Below you will find 14 antimony vacancies in crystals that contain antimony, each with its density of states near the Fermi level, outward shift of the neighbours, defect formation energy and maximum shift of a host atom. These numbers were calculated, not measured: the method is r2SCAN, and the program is VASP 6.6.1.

| crystal | crystal structure | defect | DOS within 0.4 eV of the Fermi level (states/eV per atom) | mean outward shift of neighbours (Å) | defect formation energy (eV) | max. shift of a host atom (Å) |
|---|---|---|---|---|---|---|
| SrCuSb | P6_3/mmc | Sb vacancy, cell of 23 atoms | 0.242 | 0.060 | 4.0 | 0.06 |
| Al4Bi2SbP | P3m1 | Sb vacancy, cell of 31 atoms | 0.210 | -0.708 | 3.4 | 2.75 |
| Zr2CuSb3 | P-4m2 | Sb vacancy (8-fold site), cell of 23 atoms | 0.562 | 0.017 | 3.3 | 0.11 |
| BaPtSb | P-6m2 | Sb vacancy, cell of 23 atoms | 0.509 | 0.200 | 3.0 | 0.20 |
| SrCd2Sb2 | P-3m1 | Sb vacancy, cell of 29 atoms | 0.119 | -0.167 | 2.5 | 0.53 |
| Ga2InBi2Sb | P3m1 | Sb vacancy, cell of 23 atoms | 0.217 | -0.348 | 2.4 | 0.81 |
| Hf2GaSb3 | P-4m2 | Sb vacancy (8-fold site), cell of 23 atoms | 0.432 | -0.076 | 2.3 | 0.20 |
| PdSbSe | P2_13 | Sb vacancy, cell of 23 atoms | 0.454 | 0.038 | 1.9 | 0.07 |
| TiSb2 | I4/mcm | Sb vacancy, cell of 23 atoms | 0.530 | 0.066 | 1.6 | 0.13 |
| NiCuSb2 | P-3m1 | Sb vacancy, cell of 35 atoms | 0.389 | 0.127 | 1.5 | 0.18 |
| SbAs | R3m | Sb vacancy, cell of 31 atoms | 0.268 | -0.014 | 1.4 | 0.14 |
| La2MnSb4 | P-4m2 | Sb vacancy (site 2 of 3), cell of 27 atoms | 0.382 | -0.016 | 1.3 | 0.06 |
| GaSb | I-4m2 | Sb vacancy, cell of 31 atoms | 0.395 | -0.065 | 1.2 | 0.21 |
| AlInSbN | R3m | Sb vacancy, cell of 27 atoms | 0.179 | -0.450 | 0.8 | 0.53 |

As a general tendency, the density of states near the Fermi level is higher where the outward shift of the neighbours is larger. The Sb vacancy in SrCuSb and the Sb vacancy in Hf2GaSb3 go against this. With 0.060 Å, the Sb vacancy in SrCuSb has the larger outward shift of the neighbours (for the Sb vacancy in Hf2GaSb3 it is -0.076 Å), but the density of states near the Fermi level of the Sb vacancy in SrCuSb, 0.242 states/eV per atom, is lower than that of the Sb vacancy in Hf2GaSb3, 0.432 states/eV per atom. Of all the crystals in the table, the Sb vacancy in BaPtSb has the largest outward shift of the neighbours, 0.200 Å, and the Sb vacancy in Al4Bi2SbP has the smallest, -0.708 Å. The defects are neutral. Their energies assume that atoms are exchanged with the pure elements.